### Crystals that contain hafnium and their density and mean nearest-neighbour distance

Below are 10 crystals that contain hafnium. Their density and mean nearest-neighbour distance were calculated with PET-OMat-S+D3(BJ). The program was UPET. Unlike the other values, the mean atomic mass is fixed by the formula.

| crystal | density (g/cm³) | mean nearest-neighbour distance (Å) | mean atomic mass (u) |
|---|---|---|---|
| Hf2Se3S (P3m1) | 7.341 | 2.625 | 104.33 |
| Cs4ZrHfBr12 (R-3m) | 4.535 | 2.900 | 97.79 |
| HfC (zinc blende) | 10.109 | 2.166 | 95.25 |
| ZrHf3S8 (C2/m) | 5.665 | 2.539 | 73.60 |
| ZrHf3S8 (P2/m) | 5.662 | 2.538 | 73.60 |
| ZrHf3O8 (P-4m2) | 9.411 | 2.063 | 62.89 |
| HfGeSn4N8 (Pm) | 6.250 | 1.984 | 59.86 |
| BaHfFe2O6 (R3) | 6.898 | 2.058 | 52.35 |
| HfTiO4 (I4_1md) | 6.976 | 1.977 | 48.39 |
| Zr3HfO8 (Amm2) | 7.145 | 2.071 | 48.35 |

- Crystals with a higher mean atomic mass mostly have a larger mean nearest-neighbour distance as well.
- The tendency does not hold for HfGeSn4N8 and Zr3HfO8. The mean atomic mass of HfGeSn4N8 is 59.86 u, that of Zr3HfO8 is 48.35 u. The mean nearest-neighbour distance of HfGeSn4N8 is 1.984 Å, that of Zr3HfO8 is 2.071 Å, so it is smaller for HfGeSn4N8.
- Cs4ZrHfBr12 has the largest mean nearest-neighbour distance, with 2.900 Å. HfTiO4 has the smallest, with 1.977 Å.